The table below lists the gap between filled and empty levels and defect formation energy of 11 point defects in crystals that contain indium, calculated with PBEsol in GPAW 26.7.0.

```
crystal      crystal structure                                              defect  gap between filled and empty levels (eV)  defect formation energy (eV)
In2SiGeO7                   Cm                 Si-on-In antisite, cell of 33 atoms                                       0.0                         −0.77
AlIn3P4                  P-43m                 Al-on-In antisite, cell of 32 atoms                                       1.2                         −0.66
Al3InAs3P                   Pm  In-on-Al antisite (next to 4 As), cell of 32 atoms                                       1.3                          0.65
GaInAs2                    R3m                 As-on-Ga antisite, cell of 28 atoms                                       0.4                          1.73
InAs                  wurtzite                   Ar interstitial, cell of 37 atoms                                       0.0                          2.17
Al3Ga2InAs6                 Pm          As vacancy (site 5 of 6), cell of 23 atoms                                       0.0                          2.39
InCuSe2                  P-4m2                        In vacancy, cell of 31 atoms                                       0.0                          2.45
GaInTe2                      –  Te vacancy (next to 3 Ga), sheet, cell of 35 atoms                                       0.5                          2.73
ScAlInN3                  P3m1                 In-on-Al antisite, cell of 24 atoms                                       1.6                          3.13
Y2ScInN4                   R3m    In-on-Y antisite (site 1 of 2), cell of 32 atoms                                       1.1                          4.14
AlIn2N3                 Cmc2_1                   In interstitial, cell of 25 atoms                                       0.0                          7.77
```

Comparing the columns for gap between filled and empty levels and defect formation energy reveals no consistent trend.